The table below lists the longitudinal speed of sound and Young's modulus of 7 crystals that contain nickel, all calculated at the vdW-DF-C09 level with SIESTA.

```
crystal   structure  longitudinal speed of sound (km/s)  Young's modulus (GPa)
Ni3Si    Cu3Au type                               6.816                 285.58
FeNiPd2        P2/m                               5.540                 217.87
Ni2CN        P4/mmm                               7.413                 211.99
YHfNi4        F-43m                               5.238                 198.14
NiRuBi2       P-3m1                               3.796                 114.06
ZnNiBi2       P-3m1                               3.455                  88.80
NiAuBi2       P-3m1                               3.224                  73.91
```

There is a general tendency for the longitudinal speed of sound to be higher in those crystals whose Young's modulus is higher. Compare Ni3Si with Ni2CN: the Young's modulus is higher for Ni3Si (285.58 GPa, against 211.99 GPa), whereas the longitudinal speed of sound is lower (6.816 km/s, against 7.413 km/s). The longitudinal speed of sound ranges from 3.224 km/s for NiAuBi2 to 7.413 km/s for Ni2CN.